## The Fermi velocity and elastic constant C11 of crystals of the Cu3Au type that contain gallium compared

The Fermi velocity and elastic constant C11 of 8 crystals of the Cu3Au type that contain gallium were calculated with PBEsol in GPAW, and the results are collected in the following table.

```
crystal  mean Fermi velocity (×10⁵ m/s)  C11 (GPa)
GaIr3                               3.0     377.51
GaNi3                               2.4     271.85
GaFe3                               2.6     217.13
LuGa3                               7.9     138.80
YGa3                                7.6     135.36
LaGa3                               5.8     121.20
LiGa3                              12.3      91.87
MgGa3                              12.3      75.93
```

The elastic constant C11 is highest for GaIr3, at 377.51 GPa, and lowest for MgGa3, at 75.93 GPa. There is a general tendency for the elastic constant C11 to be lower in crystals whose Fermi velocity is higher, even if not every pair follows it. LuGa3 and LaGa3 go against this tendency. LuGa3 has the higher Fermi velocity (7.9 ×10⁵ m/s against 5.8 ×10⁵ m/s), yet its elastic constant C11 is higher: 138.80 GPa against 121.20 GPa.